Table of minimum direct gap and ionisation energy for films with (010) faces

Calculations with PBEsol, run in GPAW, provide the minimum direct gap and ionisation energy of the 11 films with (010) faces below.

```
crystal         crystal structure                    film  minimum direct gap (eV)  ionisation energy (eV)
Na2Ag3Cl5(010)               C2/m                   3.9 Å                    2.785                     5.7
TaNbO5(010)                    Cm                   5.8 Å                    2.528                     6.2
Ga3InP4(010)                   Cm                   3.9 Å                    2.138                     5.5
TiO2(010)                  P2_1/c                   9.7 Å                    1.986                     4.2
AlGa3Sb4(010)                  Cm                   8.7 Å                    1.013                     4.6
SiSn(010)                      Cm         8.4 Å, H-capped                    0.998                     4.4
ZrS2(010)                  P2_1/c                  12.7 Å                    0.990                     4.1
Si2Ge(010)                   Imm2        11.7 Å, H-capped                    0.850                     4.5
NbNO(010)                  P2_1/c                  10.0 Å                    0.845                     3.1
Si3Ge3SnC(010)                 Cm                   3.8 Å                    0.825                     4.9
Cd2BiAs(010)                    –  8 Å, Bi at the surface                    0.372                     4.1
```

The table places TaNbO5(010) at the top in ionisation energy with 6.2 eV and NbNO(010) at the bottom with 3.1 eV. In most pairs of crystals, the one with the larger minimum direct gap also has the higher ionisation energy. One exception involves TiO2(010) and Si3Ge3SnC(010). The minimum direct gap of TiO2(010) (1.986 eV) exceeds that of Si3Ge3SnC(010) (0.825 eV), while its ionisation energy (4.2 eV) is lower than that of Si3Ge3SnC(010) (4.9 eV). Compare Si2Ge(010) and NbNO(010). Their minimum direct gaps almost agree, 0.850 eV against 0.845 eV, but their ionisation energies differ clearly, 4.5 eV against 3.1 eV.